## Calculated shear modulus, elastic constant C12, density and mean nearest-neighbour distance of crystals of space group Im-3m

Here are the calculated shear modulus, elastic constant C12, density and mean nearest-neighbour distance of 15 crystals of space group Im-3m. Method: PET-OMat-S, run in UPET.

```
crystal	shear modulus (GPa)	C12 (GPa)	density (g/cm³)	mean nearest-neighbour distance (Å)
Fe4Co3Pt	43.7	158	10.044	2.519
HfGa4	18.5	45	6.261	2.701
Hf4Co3Ni	45.6	120	12.521	2.734
Al3Ni4Sn	57.8	130	6.942	2.565
Ti4Ni7Ge6	58.1	115	7.506	2.483
GaNi4Ge3	11.5	123	8.436	2.556
Mg7Pd3	18.0	45	4.000	2.730
Hf4Ni7Ge6	54.5	125	10.526	2.537
CoW7	121.9	211	17.887	2.727
Ti4Ir7Ge6	85.5	130	12.453	2.596
Al7Pd3	41.3	72	4.986	2.572
Na5Li3	3.4	9	0.924	3.409
InNi4Ge3	13.2	116	8.554	2.615
Al4RhIr3	100.3	168	11.975	2.608
Zr4Ni7Ge6	60.5	118	8.048	2.544
```

In most cases, the crystal with the higher density also has the higher elastic constant C12. The trend fails for Hf4Co3Ni and Fe4Co3Pt. Hf4Co3Ni has the higher density of the two, 12.521 g/cm³ against 10.044 g/cm³. Still, its elastic constant C12 is lower, at 120 GPa against 158 GPa. This also happens for InNi4Ge3 and Al3Ni4Sn. InNi4Ge3 has the higher density, 8.554 g/cm³ compared with 6.942 g/cm³. Still, the elastic constant C12 of InNi4Ge3 is lower, 116 GPa compared with 130 GPa. For the 3 crystals that contain cobalt, the elastic constant C12 averages 163 GPa. The remaining crystals average 100 GPa.